The table below lists defect formation energy, maximum shift of a host atom and outward shift of the neighbours for 8 point defects in crystals that contain gallium, calculated with MACE-MPA-0 in MACE.

| crystal | crystal structure | defect | defect formation energy (eV) | max. shift of a host atom (Å) | mean outward shift of neighbours (Å) |
|---|---|---|---|---|---|
| GaAl3N4 | Pmn2_1 | Al-on-Ga antisite, cell of 32 atoms | -1.865 | 0.06 | -0.05 |
| Ga2SeS | – | Ga-on-Se antisite, sheet, cell of 32 atoms | 2.546 | 0.11 | 0.09 |
| Al2GaInP4 | Pm | P-on-Ga antisite, cell of 32 atoms | 2.152 | 0.12 | -0.06 |
| AlGa2AsP2 | P3m1 | Ga vacancy (next to 4 P), cell of 23 atoms | 3.243 | 0.14 | -0.14 |
| AlGaS3 | C2/m | S-on-Al antisite, cell of 30 atoms | 4.658 | 0.28 | 0.08 |
| YGaO3 | R32 | Ga-on-Y antisite, cell of 40 atoms | 3.930 | 0.36 | -0.17 |
| Ga6Sb3AsP2 | Pm | Ga vacancy (site 1 of 6), cell of 23 atoms | 1.282 | 0.39 | -0.27 |
| Al6GaBP8 | P-42m | P vacancy (next to 1 B), cell of 31 atoms | 2.680 | 0.65 | 0.65 |

Knowing the outward shift of the neighbours of a crystal here tells you little about its maximum shift of a host atom. Outward shift of the neighbours ranges from -0.27 Å for the Ga vacancy in Ga6Sb3AsP2 to 0.65 Å for the P vacancy in Al6GaBP8. Only neutral defects are considered, and their energies take the pure elements as the source and sink of atoms.